Listed below are 8 crystals of space group P-6m2 with their basal-plane product of resistivity and mean free path, formation energy, mean nearest-neighbour distance and Drude plasma energy, calculated in the unnamed code at the r2SCAN level. These results do not establish that all listed crystals can be made, and some of them are known only on paper.

| crystal | basal-plane product of resistivity and mean free path (×10⁻¹⁶ Ω m²) | formation energy (eV/atom) | mean nearest-neighbour distance (Å) | Drude plasma energy (eV) |
|---|---|---|---|---|
| TaNbB2 | 57.5 | -0.190 | 2.224 | 2.71 |
| Sr2NiCuSb2 | 19.5 | -0.777 | 2.831 | 3.15 |
| Sr2NiCuAs2 | 18.2 | -0.913 | 2.673 | 3.25 |
| Sr2NiCuP2 | 17.9 | -0.955 | 2.592 | 3.39 |
| Nb2MoN3 | 11.0 | -1.006 | 2.205 | 4.03 |
| TiTa2CN2 | 7.6 | -1.078 | 2.200 | 4.43 |
| AlRu5 | 5.7 | -0.131 | 2.621 | 5.95 |
| Cu3Pt | 6.8 | -0.057 | 2.546 | 7.50 |

The basal-plane product of resistivity and mean free path and the Drude plasma energy tend to move in opposite directions: where the basal-plane product of resistivity and mean free path is larger, the Drude plasma energy is mostly lower. Compared with AlRu5, Cu3Pt has a larger basal-plane product of resistivity and mean free path (6.8 ×10⁻¹⁶ Ω m² against 5.7 ×10⁻¹⁶ Ω m²) but a Drude plasma energy that is higher (7.50 eV against 5.95 eV). This pair runs against the tendency.

Along Sr2NiCuP2 17.9 ×10⁻¹⁶ Ω m², Sr2NiCuAs2 18.2 ×10⁻¹⁶ Ω m², Sr2NiCuSb2 19.5 ×10⁻¹⁶ Ω m², only one element changes, each time to the next heavier member of its group, and the basal-plane product of resistivity and mean free path grows with every step. The basal-plane product of resistivity and mean free path ranges from 5.7 ×10⁻¹⁶ Ω m² for AlRu5 to 57.5 ×10⁻¹⁶ Ω m² for TaNbB2.